I ran 14 elemental crystals through the chgnet package at the CHGNet 0.3.0 level. The table gives their maximum zone-centre phonon frequency without LO shift and mean nearest-neighbour distance.

\begin{tabular}{lrrr}
\hline
crystal & structure & max. phonon at Γ, no LO shift (cm⁻¹) & mean nearest-neighbour distance (Å) \\
\hline
C & Cmcm & 1204 & 1.5385 \\
C & diamond & 985 & 1.5470 \\
Co & Fd-3m & 464 & 2.4284 \\
Cu & Fd-3m & 393 & 2.4998 \\
Si & diamond & 382 & 2.3647 \\
Si & Cmcm & 375 & 2.3496 \\
Al & P6\_3/mmc & 201 & 2.8375 \\
Cu & hcp & 180 & 2.5467 \\
Pd & hcp & 173 & 2.7857 \\
Y & hcp & 111 & 3.5951 \\
Ru & hcp & 99 & 2.6698 \\
Ti & P6/mmm & 81 & 2.7185 \\
Sb & R-3m & 54 & 2.9994 \\
La & hcp & 53 & 3.7645 \\
\hline
\end{tabular}

The highest maximum zone-centre phonon frequency without LO shift in the table belongs to C (Cmcm) (1204 cm⁻¹). The lowest belongs to La (53 cm⁻¹). There is a rough inverse trend. A larger mean nearest-neighbour distance mostly comes with a lower maximum zone-centre phonon frequency without LO shift.

Al and Ru go against this. Al has the larger mean nearest-neighbour distance of the two (2.8375 Å against 2.6698 Å), but its maximum zone-centre phonon frequency without LO shift is higher: 201 cm⁻¹ against 99 cm⁻¹. Co does not follow the tendency either, compared with Si (Cmcm). Its mean nearest-neighbour distance is larger, at 2.4284 Å against 2.3496 Å. Its maximum zone-centre phonon frequency without LO shift is higher, though, at 464 cm⁻¹ against 375 cm⁻¹.